## Calculated values for films with (001) faces that contain palladium: surface energy and mean nearest-neighbour distance

Each of the 10 films with (001) faces that contain palladium in the table has been treated with EAM in LAMMPS 22 Jul 2025, and the surface energy and mean nearest-neighbour distance given there are the results of these calculations.

```
crystal      crystal structure    film  surface energy (J/m²)  mean nearest-neighbour distance (Å)
AuPd2(001)                Cmcm   9.9 Å                   1.42                                 2.74
Pd2Pt3(001)               C2/m  13.1 Å                   2.03                                 2.71
Au2Pd(001)              I4/mmm   5.9 Å                   1.10                                 2.75
Pd3Pt2(001)               Immm  20.9 Å                   1.76                                 2.71
Pd(001)                    fcc   3.9 Å                   1.36                                 2.64
Pd2Pt(001)              I4/mmm   5.9 Å                   1.39                                 2.73
Ag2Pd(001)                Immm  17.3 Å                   1.13                                 2.80
NiPd(001)                 Pmmn   5.4 Å                   1.75                                 2.52
AuPd(001)                 P2/m  11.5 Å                   1.18                                 2.76
Ni2Pd(001)                C2/c   6.3 Å                   1.56                                 2.54
```

- Crystals with a higher surface energy tend to have a smaller mean nearest-neighbour distance.
- Counter to this trend, the surface energy of Pd2Pt3(001) (2.03 J/m²) is higher than that of Ni2Pd(001) (1.56 J/m²), and yet the mean nearest-neighbour distance of Pd2Pt3(001) (2.71 Å) is larger than that of Ni2Pd(001) (2.54 Å).
- No crystal in the table exceeds Ag2Pd(001) in mean nearest-neighbour distance (2.80 Å), and none falls below NiPd(001) (2.52 Å).